## Distance to the site's neighbours and change in volume per atom calculated for point defects in crystals that contain tin

The table lists the distance to the site's neighbours and change in volume per atom of 13 point defects in crystals that contain tin, as calculated with PBEsol in the unnamed plane-wave code.

| crystal | crystal structure | defect | mean distance to neighbours (Å) | change in volume (%) |
|---|---|---|---|---|
| SnSiO4 | I-4 | 5% F | 1.63 | 2.002 |
| ZnSnO3 | R-3 | Nb-doped, cell of 40 atoms | 2.01 | 0.730 |
| SnPb3O6 | R-3 | 16.7% In | 2.18 | -1.979 |
| Cu2ZnSnS4 | I-42m | Nb-doped, cell of 32 atoms | 2.34 | -0.677 |
| Si7Sn3 | R3m | 14.3% As | 2.44 | 1.315 |
| Al2Ga2SnO8 | C2/m | 6.25% Cl | 2.46 | 7.115 |
| Si3Ge2Sn2C3 | R3m | 25% In | 2.57 | 1.806 |
| Cu2ZnSnSe4 | I-4 | Lu-doped, cell of 32 atoms | 2.65 | 0.276 |
| CdSnAs2 | I-42d | 12.5% In | 2.67 | 1.135 |
| Sn4TeSe2S5 | Cm | As-doped, cell of 24 atoms | 2.75 | 0.748 |
| Au2PdSn3 | P-3m1 | 25% Zn | 2.76 | 0.945 |
| CuAu2Sn3 | R-3c | 12.5% In | 2.89 | 2.189 |
| Sn3Pb3Te4Se2 | C2/m | 16.7% In | 3.10 | -0.545 |

- The largest distance to the site's neighbours in the table is found for Sn3Pb3Te4Se2 with 16.7% In (3.10 Å), the smallest for SnSiO4 with 5% F (1.63 Å).
- The values in the table give no indication of a clear link between the change in volume per atom and the distance to the site's neighbours.
- When the 4 crystals that contain oxygen are taken separately, their mean distance to the site's neighbours is 2.07 Å, against 2.69 Å for all others.